**Crystals of two elements compared by volumes per atom**

We calculated the volumes per atom of 12 crystals of two elements. The method was optB86b-vdW, and the runs were done in VASP. One column is different. The mean atomic mass comes from the formula, not from the calculations.

| crystal | structure | mean atomic mass (u) | volume per atom (Å³) |
|---|---|---|---|
| BN | P6_3/mmc | 12 | 8.8 |
| ScF3 | ReO3 type | 25 | 16.5 |
| GeH | P-3m1 | 37 | 17.6 |
| GaF | zinc blende | 44 | 22.1 |
| SrMg2 | P6_3/mmc | 45 | 32.4 |
| SnS2 | CdI2 type | 61 | 23.1 |
| SiSe2 | fluorite | 62 | 21.5 |
| GaAs | zinc blende | 72 | 23.2 |
| SbAs | R3m | 98 | 26.1 |
| FeI2 | CdI2 type | 103 | 30.4 |
| PdTe2 | CdI2 type | 121 | 24.6 |
| HfTe2 | CdI2 type | 145 | 29.7 |

The mean atomic mass and the volume per atom tend to move together. A higher mean atomic mass usually comes with a larger volume per atom. There can be exceptions. Compare PdTe2 with SrMg2. The mean atomic mass is 121 u for PdTe2 and 45 u for SrMg2. The volume per atom is 24.6 Å³ for PdTe2 and 32.4 Å³ for SrMg2. So here the trend breaks, since the volume per atom of PdTe2 is smaller. In the table, SrMg2 has the largest volume per atom. That value is 32.4 Å³. At the other end sits BN, with 8.8 Å³.